### Crystals of space group P-62m that contain carbon: lattice parameter a and formation energy

Here we look at 11 crystals of space group P-62m that contain carbon. For each of them the table gives the lattice parameter a and formation energy, calculated with PET-MAD-S 1.6 in UPET.

```
crystal     a (Å)  formation energy (eV/atom)
Hf5SnC6     6.664                       -0.54
Y3CF5       6.536                       -3.17
Ta3V7C6     6.472                       -0.33
ZrRuC       6.308                       -0.41
HfRuC       6.280                       -0.41
Ga2InAu3C3  6.272                        0.50
Ga2InAg3C3  6.194                        0.55
Ga2InHg3C3  6.114                        0.67
Ga2InTl3C3  6.082                        0.69
TiRuC       6.040                       -0.40
TaC         5.337                       -0.31
```

The lattice parameter a and the formation energy tend to move in opposite directions: where the lattice parameter a is larger, the formation energy is mostly lower. We should not read too much into this tendency. For Ga2InAu3C3 the lattice parameter a is 6.272 Å and for TiRuC it is 6.040 Å, so Ga2InAu3C3 has the larger lattice parameter a. Its formation energy, however, is higher, at 0.50 eV/atom against -0.40 eV/atom. The lattice parameter a ranges from 5.337 Å for TaC to 6.664 Å for Hf5SnC6. Not every crystal in this list has necessarily been made, and calculations like these cannot show whether it can be. Some exist only on paper.